**Calculated maximum atomic spin moment and gap between filled and empty levels for point defects in crystals that contain copper**

This table covers 6 point defects in crystals that contain copper. The columns give maximum atomic spin moment and gap between filled and empty levels, calculated with r2SCAN using the unnamed code. Structure relaxation was done separately, with PBE.

```
crystal       crystal structure                                     defect  max. spin moment of an atom (μB)  gap between filled and empty levels (eV)
AlInCu2O4                 P-3m1               Cu vacancy, cell of 31 atoms                              0.15                                     0.000
AlGaCu2O4                 P-3m1                 Zn-doped, cell of 32 atoms                              0.10                                     0.000
CuAg3I4                   P-43m           H interstitial, cell of 33 atoms                              0.14                                     0.174
CsCu2I3                    Cmcm  I vacancy (4-fold site), cell of 23 atoms                              0.06                                     0.214
Cr4AlCuS8                 F-43m                 Co-doped, cell of 28 atoms                              2.76                                     0.780
Ba2NaCu2AgO4                P-1                 Pb-doped, cell of 30 atoms                              0.07                                     0.830
```

Between the gap between filled and empty levels and the maximum atomic spin moment, this table shows no clear connection. For the 3 crystals that contain aluminium, the mean maximum atomic spin moment is 1.00 μB. For the rest it is 0.09 μB. The largest maximum atomic spin moment belongs to Co-doped Cr4AlCuS8. The smallest belongs to the I vacancy in CsCu2I3.